## Density, volume per atom and density of states near the Fermi level of crystals that contain gallium

The table lists the density, volume per atom and density of states near the Fermi level of 11 crystals that contain gallium, calculated with r2SCAN in VASP 6.6.1. The mean atomic mass is not a calculated result. It follows from the formula.

```
crystal	density (g/cm³)	mean atomic mass (u)	volume per atom (Å³)	DOS within 0.2 eV of the Fermi level (states/eV per atom)
GaAu (P4/nmm)	12.6	133.3	17.587	0.3
GaFeCo2 (Heusler)	8.9	60.9	11.384	0.4
LaGa2Ni (Cmmm)	7.1	84.3	19.705	0.7
YGa5Co (P4/mmm)	7.0	70.9	16.898	0.3
GaBAs2 (R-3m)	6.1	57.6	15.568	0.4
GaInSe3 (I4/mcm)	5.9	84.3	23.897	0.3
Al2GaSbN2 (Cm)	5.1	45.6	14.771	0.1
Ga3SbAs2P2 (Cm)	4.9	67.8	22.838	0.0
GaS (rock salt)	4.8	50.9	17.713	0.4
Na2GaIn (F-43m)	4.3	57.6	22.015	0.1
SrAl2Ga2 (P-3m1)	3.9	56.2	23.977	0.5
```

GaAu has the highest density in the table, 12.6 g/cm³, and SrAl2Ga2 the lowest, 3.9 g/cm³. Density and mean atomic mass mostly rise together: a higher density usually means a higher mean atomic mass. GaFeCo2 and GaInSe3 go against this. GaFeCo2 has the higher density (8.9 g/cm³ against 5.9 g/cm³), yet its mean atomic mass is lower: 60.9 u against 84.3 u. Although the atoms of GaInSe3 are heavier than those of GaFeCo2, GaInSe3 is less dense. Its volume per atom is 23.897 Å³, compared with 11.384 Å³ for GaFeCo2, and this difference more than compensates for the greater mass. A further counterexample is Al2GaSbN2 compared with Na2GaIn. Its density is higher (5.1 g/cm³ against 4.3 g/cm³), and its mean atomic mass is nevertheless lower (45.6 u against 57.6 u). Na2GaIn is less dense than Al2GaSbN2 because its atoms occupy more space (22.015 Å³ against 14.771 Å³ per atom). This outweighs the higher mean atomic mass of Na2GaIn.